Listed here are 15 crystals that contain lithium together with their shear modulus, minimum optical phonon frequency and maximum zone-centre phonon frequency without LO shift. The values were computed with rigid-ion Morse in LAMMPS. Unlike the other columns, the mean atomic mass was not calculated but derived from the formula.

<table>
<tr><th>crystal</th><th>structure</th><th>shear modulus (GPa)</th><th>mean atomic mass (u)</th><th>min. optical phonon at Γ (cm⁻¹)</th><th>max. phonon at Γ, no LO shift (cm⁻¹)</th></tr>
<tr><td>LiScO2</td><td>R-3m</td><td>52</td><td>21.0</td><td>−98.0</td><td>959.18</td></tr>
<tr><td>BaLi2O2</td><td>I4_1/amd</td><td>20</td><td>36.6</td><td>−86.3</td><td>960.53</td></tr>
<tr><td>LiScO2</td><td>P4_12_12</td><td>17</td><td>21.0</td><td>45.8</td><td>804.52</td></tr>
<tr><td>CaLi2SiO4</td><td>P3_121</td><td>35</td><td>18.3</td><td>55.8</td><td>908.38</td></tr>
<tr><td>Li2Sn2O5</td><td>Ccc2</td><td>11</td><td>36.8</td><td>57.2</td><td>877.93</td></tr>
<tr><td>Li8SnO6</td><td>P6_3cm</td><td>21</td><td>18.0</td><td>57.9</td><td>801.23</td></tr>
<tr><td>Li4GeO4</td><td>P-1</td><td>33</td><td>18.3</td><td>87.9</td><td>886.05</td></tr>
<tr><td>Sr2Li2Mg2O5</td><td>P-3m1</td><td>47</td><td>28.9</td><td>90.6</td><td>729.61</td></tr>
<tr><td>Li8TiGeO8</td><td>Amm2</td><td>40</td><td>16.9</td><td>112.4</td><td>863.00</td></tr>
<tr><td>LiTiCrO4</td><td>Imma</td><td>77</td><td>24.4</td><td>128.7</td><td>841.44</td></tr>
<tr><td>Li2TiCoO4</td><td>C2/m</td><td>44</td><td>23.1</td><td>158.5</td><td>764.81</td></tr>
<tr><td>Li2ZnGeO4</td><td>C2/m</td><td>68</td><td>27.0</td><td>176.7</td><td>820.36</td></tr>
<tr><td>Li2MgGeO4</td><td>C2/m</td><td>61</td><td>21.9</td><td>193.3</td><td>813.57</td></tr>
<tr><td>LiScO2</td><td>P-6m2</td><td>51</td><td>21.0</td><td>288.0</td><td>749.68</td></tr>
<tr><td>LiAlO2</td><td>R-3m</td><td>107</td><td>16.5</td><td>298.0</td><td>848.62</td></tr>
</table>

The shear modulus ranges from 11 GPa for Li2Sn2O5 to 107 GPa for LiAlO2. A higher minimum optical phonon frequency mostly goes together with a higher shear modulus in this table. Li4GeO4 and LiScO2 (R-3m) do not follow the tendency. The minimum optical phonon frequency is 87.9 cm⁻¹ for Li4GeO4 and −98.0 cm⁻¹ for LiScO2 (R-3m), so higher for Li4GeO4, while the shear modulus of Li4GeO4 (33 GPa) is lower than that of LiScO2 (R-3m) (52 GPa).

A remark on the table that follows: imaginary phonon frequencies are recorded as negative numbers. Their presence means that the structure is unstable in the form considered.